We calculate the minimum direct gaps of 18 crystals that contain hafnium with r2SCAN, running VASP 6.6.1, and collect the results in this table. We take the crystal structures from relaxations carried out with PBE+D3(BJ). The calculations do not produce the mean atomic mass. We compute it from the formula.

```
crystal,structure,minimum direct gap (eV),mean atomic mass (u)
HfTiF8,P2,5.15,37.8
HfTiCl8,P2,2.73,51.0
ZrHfCl8,P2,4.00,55.3
ZrHfCl8,P-1,4.02,55.3
HfCl4,P2/c,4.41,64.1
Hf2TiSnS8,Cm,0.83,65.0
HfS3,P2_1/m,1.52,68.7
HfO2,CdI2 type,5.45,70.2
ZrHfTeO3,Pmm2,1.38,74.2
Hf2PS2Cl,Pm,0.55,81.3
HfTiBr8,P2,2.08,86.6
ZrHfSe3S,P3m1,1.23,89.8
HfSnSe3S,P3m1,1.55,94.4
HfSeS,P6_3mc,1.11,96.5
HfPtSe2S2,P3m1,1.36,99.3
HfPtSe3S,Cm,1.14,107.1
HfPtSe3S,P3m1,1.07,107.1
HfSe2,Pa-3,0.43,112.1
```

HfSe2 shows the smallest minimum direct gap (0.43 eV), while HfO2 shows the largest (5.45 eV). The data show a tendency for the minimum direct gap to fall as the mean atomic mass rises, so crystals with a higher mean atomic mass mostly show a smaller minimum direct gap. HfSnSe3S and Hf2TiSnS8 run against this tendency: HfSnSe3S has the higher mean atomic mass (94.4 u against 65.0 u), yet its minimum direct gap is larger (1.55 eV against 0.83 eV).